This table collects calculated defect formation energy, gap between filled and empty levels and maximum atomic spin moment for 6 antimony vacancies in crystals that contain antimony. The calculations were carried out in GPAW with PBE.

<table>
<tr><th>crystal</th><th>crystal structure</th><th>defect</th><th>defect formation energy (eV)</th><th>gap between filled and empty levels (eV)</th><th>max. spin moment of an atom (μB)</th></tr>
<tr><td>InNi2SbO6</td><td>R3</td><td>Sb vacancy, cell of 39 atoms</td><td>5.965</td><td>0.13</td><td>1.52</td></tr>
<tr><td>KNaSb2O6</td><td>R3</td><td>Sb vacancy (site 1 of 2), cell of 29 atoms</td><td>12.277</td><td>0.20</td><td>0.53</td></tr>
<tr><td>CsSb2S4</td><td>P-1</td><td>Sb vacancy (site 2 of 2), cell of 27 atoms</td><td>2.650</td><td>0.12</td><td>0.12</td></tr>
<tr><td>AlSb</td><td>Cmc2_1</td><td>Sb vacancy, +1.2% biaxial strain in the (11-20) plane, cell of 31 atoms</td><td>3.272</td><td>0.03</td><td>0.11</td></tr>
<tr><td>AlInSbAs</td><td>Pmm2</td><td>Sb vacancy, cell of 31 atoms</td><td>2.395</td><td>0.00</td><td>0.06</td></tr>
<tr><td>BiSbTe2Se</td><td>–</td><td>Sb vacancy, sheet, cell of 34 atoms</td><td>2.421</td><td>0.00</td><td>0.04</td></tr>
</table>

There is a general tendency for the gap between filled and empty levels to be larger where the maximum atomic spin moment is larger. The Sb vacancy in InNi2SbO6 goes against this. Its maximum atomic spin moment is larger than that of the Sb vacancy in KNaSb2O6 (1.52 μB against 0.53 μB), yet its gap between filled and empty levels is smaller (0.13 eV against 0.20 eV). All defects considered here are neutral, and the energies refer to exchanging atoms with the pure elements.